The defect formation energy, maximum atomic spin moment and gap between filled and empty levels of 8 point defects in crystals that contain fluorine were calculated with PBEsol in Quantum ESPRESSO 7.5, and the results are collected in the following table.

\begin{tabular}{lrrrrr}
\hline
crystal & crystal structure & defect & defect formation energy (eV) & max. spin moment of an atom (μB) & gap between filled and empty levels (eV) \\
\hline
MnNiF4 & Cmmm & Ni vacancy, cell of 23 atoms & 0.165 & 3.57 & 0.00 \\
Li2ZrF6 & P-31m & Li vacancy, cell of 26 atoms & 7.439 & 0.09 & 0.00 \\
CaF2 & fluorite & Ca vacancy, cell of 23 atoms & 2.087 & 0.18 & 0.00 \\
Cs2ClF & R-3m & Cs vacancy, −1.2\% biaxial strain in the (0001) plane, cell of 27 atoms & 4.987 & 0.16 & 0.00 \\
Mn3NiF8 & P2/m & F vacancy (site 3 of 4), cell of 23 atoms & 4.841 & 4.11 & 0.10 \\
CsF & rock salt & F vacancy, cell of 31 atoms & 5.994 & 0.02 & 0.12 \\
KBe2BO3F2 & R32 & F vacancy, cell of 35 atoms & 6.696 & 0.05 & 0.62 \\
GaF3 & R-3c & F interstitial, cell of 33 atoms & 1.687 & 0.65 & 1.55 \\
\hline
\end{tabular}

The maximum atomic spin moment shows no systematic dependence on the gap between filled and empty levels for these crystals.

Here the defects are neutral, and the energies are for atoms exchanged with the pure elements.